Here you find 12 crystals that contain scandium, each with its mean nearest-neighbour distance and density. These numbers come from SevenNet-l3i5 calculations run in SevenNet.

| crystal | structure | mean nearest-neighbour distance (Å) | density (g/cm³) |
|---|---|---|---|
| ScZn2GaIn2O8 | Pm | 2.021 | 5.7 |
| CaSc2TiO6 | R3 | 2.033 | 3.7 |
| Ca2ScRuO6 | R-3 | 2.060 | 4.3 |
| ScCu2 | I4/mmm | 2.700 | 6.2 |
| Sc2AlGa3N6 | P2/m | 2.147 | 5.5 |
| CaScAl4 | Pmma | 2.880 | 2.7 |
| Y2ScAlO6 | P4/mmm | 2.049 | 4.9 |
| Sc3CdC | Pm-3m | 2.471 | 4.5 |
| Y2Sc2InN5 | R3m | 2.349 | 5.7 |
| LaScO3 | R32 | 2.202 | 5.3 |
| Sc2Fe17C3 | R-3m | 2.033 | 7.0 |
| ScInO3 | R-3c | 2.077 | 5.4 |

Knowing the density of a crystal here does not tell you much about its mean nearest-neighbour distance. The mean nearest-neighbour distance is largest for CaScAl4 (2.880 Å) and smallest for ScZn2GaIn2O8 (2.021 Å).